# Films with (100) faces: minimum direct gap and electron affinity

The table lists the minimum direct gap and electron affinity of 12 films with (100) faces. The values were calculated with PBEsol in GPAW. The geometries come from an earlier relaxation with PBE.

\begin{tabular}{lrrrr}
\hline
crystal & crystal structure & film & minimum direct gap (eV) & electron affinity (eV) \\
\hline
In3SbAsP(100) & Imm2 & 8.9 Å & 0.60 & 4.040 \\
AlIn2N3(100) & – & 10 Å, In at the surface & 0.77 & 4.489 \\
AlGa2SbP2(100) & I-4m2 & 8.1 Å & 0.79 & 4.167 \\
GaIn2As3(100) & Imm2 & 6.4 Å & 0.92 & 4.431 \\
Ga2InAsP2(100) & Imm2 & 6.1 Å & 0.93 & 4.738 \\
Si2GeC(100) & Pmn2\_1 & 3.4 Å & 1.05 & 4.059 \\
Al4GaAs5(100) & Imm2 & 8.1 Å & 1.14 & 4.176 \\
ZrGeO4(100) & I-4m2 & 7.7 Å & 2.93 & 3.990 \\
AlGaO3(100) & C2/m & 5.9 Å & 2.94 & 3.966 \\
HfO2(100) & P4\_2/nmc & 9.0 Å & 3.29 & 1.956 \\
ZrHfO4(100) & I-4m2 & 6.0 Å & 3.80 & 2.945 \\
SiO2(100) & – & 8 Å, O at the surface & 4.44 & 4.038 \\
\hline
\end{tabular}

The table shows a tendency. The larger the minimum direct gap, the smaller the electron affinity, in most cases. Ga2InAsP2(100) goes against this tendency when set beside In3SbAsP(100). Its minimum direct gap is larger (0.93 eV against 0.60 eV). Its electron affinity is larger (4.738 eV against 4.040 eV).